All entries in the table below, the work function and mean nearest-neighbour distance of 14 films with (010) faces, are results of calculations with PBE performed in Quantum ESPRESSO 7.5.

```json
[
  {"crystal": "FeCo(010)", "crystal structure": "Cmmm", "film": "16.1 Å", "work function (eV)": 4.91, "mean nearest-neighbour distance (Å)": 2.435},
  {"crystal": "ZrHfSi2(010)", "crystal structure": "P2_1/m", "film": "3.8 Å", "work function (eV)": 3.93, "mean nearest-neighbour distance (Å)": 2.577},
  {"crystal": "NbV(010)", "crystal structure": "Cmmm", "film": "13.9 Å", "work function (eV)": 4.46, "mean nearest-neighbour distance (Å)": 2.652},
  {"crystal": "VSi(010)", "crystal structure": "Amm2", "film": "7.5 Å", "work function (eV)": 4.09, "mean nearest-neighbour distance (Å)": 2.471},
  {"crystal": "ZrTi2N3(010)", "crystal structure": "Immm", "film": "4.4 Å", "work function (eV)": 2.62, "mean nearest-neighbour distance (Å)": 2.096},
  {"crystal": "TaMo(010)", "crystal structure": "–", "film": "9 Å, Ta at the surface", "work function (eV)": 4.65, "mean nearest-neighbour distance (Å)": 2.737},
  {"crystal": "Ta2NbV2C5(010)", "crystal structure": "Immm", "film": "8.8 Å", "work function (eV)": 3.81, "mean nearest-neighbour distance (Å)": 2.084},
  {"crystal": "NiCu5(010)", "crystal structure": "C2/m", "film": "5.4 Å", "work function (eV)": 4.70, "mean nearest-neighbour distance (Å)": 2.514},
  {"crystal": "Ag2PdO2(010)", "crystal structure": "Immm", "film": "6.8 Å", "work function (eV)": 5.01, "mean nearest-neighbour distance (Å)": 2.154},
  {"crystal": "Cs2ZrAsP(010)", "crystal structure": "Immm", "film": "10.7 Å", "work function (eV)": 2.84, "mean nearest-neighbour distance (Å)": 2.944},
  {"crystal": "Nb2WMo(010)", "crystal structure": "Cmm2", "film": "4.6 Å", "work function (eV)": 4.45, "mean nearest-neighbour distance (Å)": 2.647},
  {"crystal": "CoNiPt(010)", "crystal structure": "Imm2", "film": "5.4 Å", "work function (eV)": 4.96, "mean nearest-neighbour distance (Å)": 2.514},
  {"crystal": "AuPdSn8(010)", "crystal structure": "C222", "film": "5.9 Å", "work function (eV)": 4.13, "mean nearest-neighbour distance (Å)": 2.806},
  {"crystal": "TiTaAl4(010)", "crystal structure": "Amm2", "film": "3.9 Å", "work function (eV)": 4.16, "mean nearest-neighbour distance (Å)": 2.702}
]
```

The work function spans a range from 2.62 eV for ZrTi2N3(010) to 5.01 eV for Ag2PdO2(010). In this table, the work function and the mean nearest-neighbour distance show no clear relation to each other.